Calculations with SevenNet 0.13.0 at the SevenNet-l3i5 level supply the distance to the site's neighbours, substitution energy and change in volume per atom of the 15 point defects in crystals that contain chlorine assembled in the table.

| crystal | crystal structure | defect | mean distance to neighbours (Å) | substitution energy (eV) | change in volume (%) |
|---|---|---|---|---|---|
| CsCl | CsCl type | O-doped, cell of 32 atoms | 3.5789 | 3.25 | -0.9 |
| CsRbCl2 | P4/mmm | Ba-doped, +2% biaxial strain in the (001) plane, cell of 32 atoms | 3.3319 | -2.00 | 0.2 |
| K2NaCl3 | P-3m1 | Se-doped, cell of 24 atoms | 3.2359 | 3.15 | 2.4 |
| BaSrCa2N2Cl2 | R3m | Se-doped, cell of 32 atoms | 3.0396 | 1.11 | 1.3 |
| PbClF | Pmmn | Se-doped, −2% biaxial strain in the (100) plane, cell of 24 atoms | 2.8672 | 4.68 | 5.8 |
| Ca6As2Br3Cl3 | P-4m2 | S-doped, cell of 28 atoms | 2.7922 | 1.44 | 0.6 |
| Ag4Br3Cl | Pm-3m | Zn-doped, cell of 32 atoms | 2.6259 | -0.65 | 1.5 |
| LiCl | rock salt | Mg-doped, cell of 54 atoms | 2.5192 | -0.14 | -0.7 |
| Ca2NCl | P-3m1 | O-doped, cell of 36 atoms | 2.4826 | -3.58 | -0.6 |
| RbNiCl3 | P6_3/mmc | Co-doped, cell of 30 atoms | 2.4060 | -0.16 | 0.1 |
| Na3Ag2Cl5 | R-3m | O-doped, cell of 30 atoms | 2.3850 | 2.47 | -2.5 |
| CaH2CClO3 | C2/m | Mg-doped, cell of 32 atoms | 2.3794 | 2.06 | -3.3 |
| K2PtCl4 | P4/mmm | Se-doped, cell of 28 atoms | 2.3557 | 1.81 | 0.9 |
| Cs2AgBiCl6 | Fm-3m | Si-doped, cell of 40 atoms | 2.2678 | 0.51 | -2.7 |
| Cu3TeS3Cl | R3m | O-doped, +0.8% biaxial strain in the (0001) plane, cell of 32 atoms | 1.9850 | 0.32 | -2.6 |

Of the crystals in the table, Se-doped PbClF has the highest substitution energy, at 4.68 eV, while O-doped Ca2NCl has the lowest, at -3.58 eV. Knowing the distance to the site's neighbours of a crystal in this set says little about its substitution energy, since the two vary without any evident pattern. With almost matching distances to the site's neighbours of 2.5192 Å and 2.4826 Å, Mg-doped LiCl and O-doped Ca2NCl nonetheless differ distinctly in substitution energy (-0.14 eV versus -3.58 eV).

All defects considered here are neutral, with energies given for atoms exchanged with the pure elements.